Table of density, volume per atom and formation energy for crystals of space group P-6m2

Density, volume per atom and formation energy of 10 crystals of space group P-6m2, from MACE-MPA-0 calculations in MACE 0.3.16. The mean atomic mass is not a calculated result. It follows from the formula.

```
crystal	density (g/cm³)	volume per atom (Å³)	formation energy (eV/atom)	mean atomic mass (u)
Co7Si4	6.928	11.4	-0.3721	48
ScGaN2	4.768	12.4	-1.0183	36
LaDyRu6BC3	10.099	13.1	-0.1487	80
Ni2GeP	6.825	13.4	-0.3369	55
YAlN2	4.170	14.3	-1.1167	36
Al3Cu3Pt2	9.157	15.0	-0.4852	83
Ca3ZnO4	3.320	15.6	-2.5939	31
Fe2GeSn	7.744	16.2	-0.0106	76
WMoSb2	11.088	19.6	0.4816	131
In2Se2S	5.142	27.1	-0.3177	84
```

On the whole, the higher the density, the higher the formation energy. An exception is Al3Cu3Pt2: its density is higher than that of In2Se2S (9.157 g/cm³ against 5.142 g/cm³), yet its formation energy is lower (-0.4852 eV/atom against -0.3177 eV/atom). Of all entries, WMoSb2 has the highest formation energy and Ca3ZnO4 the lowest formation energy, with 0.4816 eV/atom and -2.5939 eV/atom.